**Calculated minimum optical phonon frequency and maximum zone-centre phonon frequency without LO shift for crystals of space group P3m1**

Listed below are 18 crystals of space group P3m1 with their minimum optical phonon frequency and maximum zone-centre phonon frequency without LO shift. All values were calculated with SevenNet-0 in SevenNet.

| crystal | min. optical phonon at Γ (cm⁻¹) | max. phonon at Γ, no LO shift (cm⁻¹) |
|---|---|---|
| KLiSO | -45.04 | 814 |
| NaLiSO | -72.01 | 881 |
| Mg2Zn2SeS3 | 49.80 | 338 |
| Zn4TeSe2S | 35.60 | 259 |
| SiGeSn2 | 46.87 | 307 |
| ScInO3 | 115.55 | 552 |
| HfCuN2 | -47.68 | 694 |
| Ga2AsP | 51.83 | 334 |
| SiSn | 51.99 | 403 |
| ScAl4BN6 | 76.30 | 1244 |
| Li3LaSeC | 88.21 | 575 |
| InCuAuPd | 91.77 | 187 |
| SrAlGeH | 83.13 | 1001 |
| RbLiSO | 28.35 | 833 |
| SiGe7 | 40.74 | 313 |
| In2PN | 56.55 | 408 |
| MgCu2SeS2 | 41.28 | 342 |
| CoNiMoSi6 | 83.16 | 456 |

In this table, the maximum zone-centre phonon frequency without LO shift does not follow the minimum optical phonon frequency in any clear way. The highest minimum optical phonon frequency in the table is found for ScInO3 (115.55 cm⁻¹), and the lowest for NaLiSO (-72.01 cm⁻¹). In the phonon table, imaginary frequencies have been written as negative values. When one of these is found, the structure cannot be regarded as stable in its present form.